**Results for films that contain tantalum: mean nearest-neighbour distance and surface energy**

The table lists the mean nearest-neighbour distance and surface energy of 8 films that contain tantalum, calculated with MACE-MPA-0 in MACE 0.3.16.

```
crystal         crystal structure    film  mean nearest-neighbour distance (Å)  surface energy (J/m²)
TaZn2N3(100)               Cmc2_1   4.9 Å                                 1.94                    1.0
TiTaNbC3(110)                I4mm   8.9 Å                                 2.14                    1.9
Ta3Mo2(010)                  Fmmm   9.2 Å                                 2.76                    2.5
Li2TaNbO6(010)               Amm2  13.1 Å                                 1.91                    0.3
TaAl5Rh4(110)              P4/mmm   8.3 Å                                 2.56                    1.9
ZrTa2Si6(001)                C222  13.4 Å                                 2.60                    2.0
ZrTaC2(110)                P4/mmm   4.6 Å                                 2.18                    2.0
Ta2Co(101)                 I4/mcm   7.6 Å                                 2.50                    2.5
```

Crystals with a higher surface energy mostly have a larger mean nearest-neighbour distance as well. The tendency does not hold for ZrTaC2(110) and TaAl5Rh4(110). With a surface energy of 2.0 J/m² against 1.9 J/m², ZrTaC2(110) still has a mean nearest-neighbour distance of 2.18 Å, which is smaller than the 2.56 Å of TaAl5Rh4(110). Ta2Co(101) and ZrTa2Si6(001) also go against the trend: Ta2Co(101) has the higher surface energy (2.5 J/m² against 2.0 J/m²), yet its mean nearest-neighbour distance is smaller than that of ZrTa2Si6(001) (2.50 Å against 2.60 Å).